For 11 crystals that contain indium, the maximum zone-centre phonon frequency without LO shift, minimum optical phonon frequency and volume per atom given below were calculated with PBE, using the unnamed plane-wave code. Values of the mean atomic mass were not calculated but follow from the composition stated in the formula.

```
crystal,structure,mean atomic mass (u),"max. phonon at Γ, no LO shift (cm⁻¹)",min. optical phonon at Γ (cm⁻¹),volume per atom (Å³)
KInF4,I-4m2,38.3,500.92,-124,18.13
ScZn4InO7,P6_3/mmc,41.0,643.19,27,12.78
Ca2In2O5,Ima2,43.3,625.81,35,14.62
AlIn2N3,P6_3mc,49.8,761.03,52,14.19
In5BN6,Pmm2,55.7,943.48,-507,14.16
TaInS2,P6_3/mmc,90.0,382.93,14,21.58
La2Al2InSb,Imm2,94.7,333.60,-49,27.26
In6SbAs5,Pm,98.8,205.35,34,30.71
In6Sb3As2P,P31m,102.9,281.99,35,32.42
GaIn4Sb3As2,I-4m2,104.4,211.89,33,32.34
InAuO,Cmme,109.3,518.84,-28,21.59
```

The volume per atom tends to fall as the maximum zone-centre phonon frequency without LO shift rises across the table. In6Sb3As2P departs from this tendency: its maximum zone-centre phonon frequency without LO shift is higher than that of In6SbAs5 (281.99 cm⁻¹ against 205.35 cm⁻¹), yet its volume per atom is larger (32.42 Å³ against 30.71 Å³).

By convention, the table reports imaginary phonon frequencies with a negative sign. Any such frequency means that the structure is unstable in the form considered. It cannot be inferred from these calculations that all of the crystals are obtainable in practice, and some have so far been proposed only theoretically.